**Data set: distance to the site's neighbours, change in volume per atom and substitution energy of germanium-doped crystals that contain phosphorus**

We calculate the distance to the site's neighbours, change in volume per atom and substitution energy of 13 germanium-doped crystals that contain phosphorus with PET-MAD-S 1.6, running UPET 0.3.1, and collect the results in this table.

```
crystal         crystal structure                                                             defect  mean distance to neighbours (Å)  change in volume (%)  substitution energy (eV)
In2B2AsP3                      Pm                                         Ge-doped, cell of 32 atoms                           2.3390                 −1.70                    −0.314
ZnSiP2                      I-42d                                         Ge-doped, cell of 32 atoms                           2.3213                  0.67                     0.465
TaNbAsP                      Imm2                                         Ge-doped, cell of 36 atoms                           2.6122                  0.04                     0.726
Al5GaSb2P4                     Cm                                         Ge-doped, cell of 24 atoms                           2.4250                 −2.13                     0.739
Ga2AsP                         Cm  Ge-doped, +2% biaxial strain in the (010) plane, cell of 32 atoms                           2.4337                  0.07                     1.052
GaAlP2                         Cm                                         Ge-doped, cell of 32 atoms                           2.3552                 −0.06                     1.056
Th4AsP3                     Im-3m                                         Ge-doped, cell of 32 atoms                           3.1118                  0.26                     1.099
AlGa10InAs2P10                 P1                                         Ge-doped, cell of 24 atoms                           2.3989                  1.32                     1.107
AlInSbP                       R3m                                         Ge-doped, cell of 28 atoms                           2.5516                  0.96                     1.202
In4AsP3                     P-43m                                         Ge-doped, cell of 32 atoms                           2.5741                  0.79                     1.435
AlIn4P5                       I-4                                         Ge-doped, cell of 30 atoms                           2.5541                  0.95                     1.520
Al2SbP                       Ima2                                         Ge-doped, cell of 32 atoms                           2.4419                  0.87                     1.617
B2PN                         P3m1                                         Ge-doped, cell of 36 atoms                           1.9732                  0.48                     2.962
```

Ge-doped Th4AsP3 has the largest distance to the site's neighbours in the table, at 3.1118 Å, and Ge-doped B2PN has the smallest, at 1.9732 Å. We see no clear link between the distance to the site's neighbours and the change in volume per atom across this table. With distances to the site's neighbours of 2.4250 Å and 2.4337 Å, Ge-doped Al5GaSb2P4 and Ge-doped Ga2AsP are almost alike in this respect. Their changes in volume per atom, −2.13 % and 0.07 %, are not.

The data set treats every defect as neutral and takes the pure elements as the source and sink of exchanged atoms.